## Single layers: minimum direct gap and ionisation energy

The minimum direct gap and ionisation energy of 14 single layers were obtained from LDA calculations run in GPAW, and the results are tabulated here. The geometries used here came from an earlier relaxation with r2SCAN+rVV10.

| crystal | minimum direct gap (eV) | ionisation energy (eV) |
|---|---|---|
| ZrI2 | 0.555 | 4.1 |
| Ge2Sb2Se5 | 0.680 | 5.5 |
| Ge2Bi2Se5 | 0.766 | 5.7 |
| SnTe | 0.813 | 4.4 |
| SnBiSbTe4 | 0.830 | 5.2 |
| Hf2TiS6 | 1.022 | 6.4 |
| SnSe | 1.136 | 4.7 |
| PtSnSe4 | 1.257 | 5.6 |
| TlI | 2.627 | 5.5 |
| AlGa2N3 | 2.689 | 5.6 |
| CdI2 | 2.713 | 6.4 |
| PbBr2 | 2.978 | 7.2 |
| TlF | 3.448 | 6.1 |
| B2O3 | 5.780 | 7.4 |

Where the minimum direct gap was larger, the ionisation energy was usually higher too. One counterexample was SnSe, whose minimum direct gap of 1.136 eV was larger than that of Ge2Bi2Se5, at 0.766 eV. Its ionisation energy, 4.7 eV, was nevertheless lower than the 5.7 eV found for Ge2Bi2Se5. No crystal in the table had an ionisation energy above that of B2O3, which was 7.4 eV, or below that of ZrI2, which was 4.1 eV. The 4 crystals that contain tin had a mean ionisation energy of 5.0 eV, the others one of 6.0 eV.